Here we compare 7 crystals of space group Cm by their effective hole mass and minimum direct gap. The values are not measured but calculated, with PBE+D3 in GPAW 26.7.0. Before these calculations, the structures were relaxed with PBEsol. The mean atomic mass needs no calculation of this kind, since it follows from the formula alone.

```
crystal      mean atomic mass (u)  hole mass (mₑ)  minimum direct gap (eV)
AlGaIn2As3P                    73             0.1                    0.552
Mg2ZnHgS4                      55             0.7                    1.680
Mg2ZnHgTe4                    103             0.3                    1.025
Ga5AsP4                        55             0.2                    1.622
Al4AsP3                        34             0.3                    1.704
In4AsP3                        78             0.1                    0.379
Al3Ga2As3P2                    51             0.2                    1.776
```

As a rule, though not always, the crystals whose minimum direct gap is larger are those whose mean atomic mass is lower. The tendency has exceptions. One is Mg2ZnHgTe4, which has a larger minimum direct gap than AlGaIn2As3P (1.025 eV against 0.552 eV) but a mean atomic mass of 103 u, higher than the 73 u of AlGaIn2As3P.